Calculations with r2SCAN in VASP were performed for 8 point defects in crystals that contain titanium, and the resulting outward shift of the neighbours and defect formation energy are collected in the table below.

```
crystal     crystal structure                                             defect  mean outward shift of neighbours (Å)  defect formation energy (eV)
Ti2C                    Fd-3m                       Ti vacancy, cell of 23 atoms                                  0.08                          4.99
Ti5SiN8                   I-4  Si-on-Ti antisite (site 1 of 2), cell of 28 atoms                                 -0.15                          0.75
Sr2TiNbO6              P4/mmm         O vacancy (next to 2 Nb), cell of 29 atoms                                 -0.10                          6.69
TiNbC2                   R-3m                Ti-on-Nb antisite, cell of 28 atoms                                 -0.02                         -0.72
TiTaNb2C4                P2/m                Nb-on-Ti antisite, cell of 32 atoms                                  0.02                          0.88
ZrTi2Pb3O9                 Pm  Zr-on-Ti antisite (5-fold site), cell of 30 atoms                                  0.10                         -0.75
TiMoC2                   R-3m                Ti-on-Mo antisite, cell of 28 atoms                                 -0.02                         -2.10
TiPd5Si                P4/mmm                Pd-on-Ti antisite, cell of 28 atoms                                  0.03                          2.12
```

The highest defect formation energy in the table is found for the O vacancy in Sr2TiNbO6 (6.69 eV), the lowest for the Ti-on-Mo antisite in TiMoC2 (-2.10 eV). No clear relation between the defect formation energy and the outward shift of the neighbours is seen in this table. The energies listed apply to neutral defects, where atoms are exchanged with the pure elements.